I have now computed maximum lasting d-shell moment and maximum instantaneous d-shell moment for 12 crystals that contain manganese with PBEsol+DMFT, running w2dynamics 1.1.5 on the bands of Quantum ESPRESSO 7.5, and the results are collected in the following table. I did not relax the structures in this step. They come from an earlier relaxation with r2SCAN. The calculations assume a paramagnet at 600 K. I list the mean atomic mass for reference. It comes from the chemical formula, not from the calculations.

```
crystal	structure	max. lasting moment of a d shell (μB)	max. instantaneous moment of a d shell (μB)	mean atomic mass (u)
CaMnO2	Pmmm	4.864	4.9	31.75
MnPt3	Cu3Au type	3.965	4.1	160.04
Mn4Al5Co	P4/mmm	2.563	3.0	41.36
MnWB4	P2_1/m	0.863	2.2	47.00
Mn3Cd2Re3Ge4	Cmmm	3.118	3.3	103.23
Mn2Co4PbSb	P4/mmm	3.645	3.8	84.32
Sr2MnO3	Immm	4.569	4.6	46.36
Mn4Al5Ni	P4/mmm	2.543	3.0	41.34
Mn3Sn	Fm-3m	3.674	3.8	70.88
MnAlCo2	P4/mmm	3.275	3.5	49.95
MnAlCdAgO4	I-4	4.811	4.8	45.77
Mn2C	I4/mcm	1.033	2.3	40.63
```

I find the largest maximum lasting d-shell moment for CaMnO2, at 4.864 μB, and the smallest maximum lasting d-shell moment for MnWB4, at 0.863 μB. On the whole, a larger maximum instantaneous d-shell moment is mostly found in the crystals whose maximum lasting d-shell moment is larger. For the 3 entries that contain oxygen, I get a mean maximum lasting d-shell moment of 4.748 μB. The other crystals give a mean of 2.742 μB.